The table below lists the net spin moments per atom of 9 crystals of two elements, as calculated with WC in GPAW. The crystal structures had been relaxed with PBE before these calculations were made. Unlike the other columns, the mean atomic mass is obtained from the formula alone and was not calculated.

| crystal | structure | net moment per atom (μB) | mean atomic mass (u) |
|---|---|---|---|
| Co2Ir | C2/m | 1.12 | 103.4 |
| Fe2O3 | R-3c | 0.00 | 31.9 |
| CoRh | CsCl type | 1.51 | 80.9 |
| Fe3Ni | Cu3Au type | 1.98 | 56.6 |
| FeB | Cmcm | 0.66 | 33.3 |
| Fe2Sb | P4/nmm | 1.57 | 77.8 |
| Mn2O3 | R-3c | 0.00 | 31.6 |
| CoRh | R-3m | 1.12 | 80.9 |
| Cu4O3 | I4_1/amd | 0.10 | 43.2 |

Averaged over the 3 crystals that contain oxygen, the net spin moment per atom comes to 0.03 μB, against 1.33 μB for the crystals that do not. Crystals with a higher mean atomic mass are generally found to have a larger net spin moment per atom as well, although the trend is not followed in every case. An exception to this is found in Co2Ir and Fe3Ni. The mean atomic mass of Co2Ir is higher (103.4 u against 56.6 u), yet its net spin moment per atom is smaller, at 1.12 μB compared with 1.98 μB.